### A table of mean nearest-neighbour distance, density, Poisson's ratio and bulk modulus for crystals of space group C2/m

Collected here are the mean nearest-neighbour distance, density, Poisson's ratio and bulk modulus of 15 crystals of space group C2/m, as obtained from MACE-MPA-0+D3(BJ) calculations in MACE.

```
crystal     mean nearest-neighbour distance (Å)  density (g/cm³)  Poisson's ratio  bulk modulus (GPa)
La2YCu3O6                                1.9548            5.271           0.3649              109.59
LaTaPb2O6                                2.1517            8.902           0.3620              122.93
Ba2Cu2O3                                 2.0068            5.042           0.3575               44.85
Hf2Zn2GeO8                               1.9676            7.171           0.3522               71.52
LaMg2TaO6                                2.0145            5.692           0.3402              127.23
MgSiO3                                   1.7783            3.618           0.3373              182.05
MgZn6O7                                  2.1346            6.349           0.3221              188.06
BiSbTeSe2                                2.8841            7.028           0.3052               35.41
AgAsBr4                                  2.6958            4.944           0.2981               16.55
K2LaAlTe4                                3.0614            4.683           0.2702               30.66
LiBiI4                                   3.0035            5.473           0.2562               14.11
NbSeSBr2                                 2.4581            5.027           0.2481               34.13
As2Se3                                   2.5390            5.291           0.2331               22.64
Sc5InN6                                  2.2241            5.150           0.2054              206.90
ZrHf4Se10                                2.6645            7.350           0.1762               30.54
```

In most cases, a crystal with a higher Poisson's ratio has a smaller mean nearest-neighbour distance. For BiSbTeSe2 and Sc5InN6 the tendency does not hold. With 0.3052, the Poisson's ratio of BiSbTeSe2 is higher than the 0.2054 of Sc5InN6, yet its mean nearest-neighbour distance, 2.8841 Å, is larger than 2.2241 Å. Further, the mean nearest-neighbour distance of LaTaPb2O6 (2.1517 Å) is larger than that of MgSiO3 (1.7783 Å), even though LaTaPb2O6 has the higher Poisson's ratio of the two, with 0.3620 against 0.3373.